Point defects in crystals that contain oxygen, calculated maximum gap near the Fermi level and change in volume per atom

Below are the maximum gap near the Fermi level and change in volume per atom of 13 point defects in crystals that contain oxygen. The values come from PBE calculations done in Quantum ESPRESSO 7.5, not from measurement.

| crystal | crystal structure | defect | max. gap near the Fermi level (eV) | change in volume (%) |
|---|---|---|---|---|
| ZnGa2O4 | spinel | Al-doped, cell of 28 atoms | 2.481 | -1.2 |
| ZrTi2Pb3O9 | P4mm | Sb-doped, cell of 30 atoms | 2.047 | -1.1 |
| LaYTa2O8 | P2 | W-doped, cell of 24 atoms | 2.957 | -0.3 |
| Ta2Pb2O7 | Fd-3m | N-doped, cell of 44 atoms | 0.809 | -0.1 |
| TiO2 | I4_1/amd | N-doped, +2.4% biaxial strain in the (001) plane, cell of 30 atoms | 0.858 | 0.3 |
| PbTiO3 | P4mm | 10% Al | 2.284 | 0.4 |
| Li6MoGeO8 | P2 | 6.25% F | 1.576 | 0.5 |
| WO3 | Im-3 | Ta-doped, cell of 32 atoms | 0.570 | 1.2 |
| Hf2SiSnO8 | I-4m2 | Ga-doped, cell of 48 atoms | 3.219 | 1.4 |
| ZrHfO4 | P-4m2 | 12.5% F | 3.138 | 1.6 |
| Cs2BiSbO4 | C2 | 25% N | 1.476 | 3.5 |
| Nb2O5 | Pbam | Cl-doped, cell of 28 atoms | 2.545 | 3.6 |
| KNbO3 | R3m | 16.7% Cl | 1.384 | 9.1 |

KNbO3 with 16.7% Cl has the largest change in volume per atom in the table, 9.1 %, and Al-doped ZnGa2O4 the smallest, -1.2 %. The maximum gap near the Fermi level does not follow the change in volume per atom in any clear way in this set.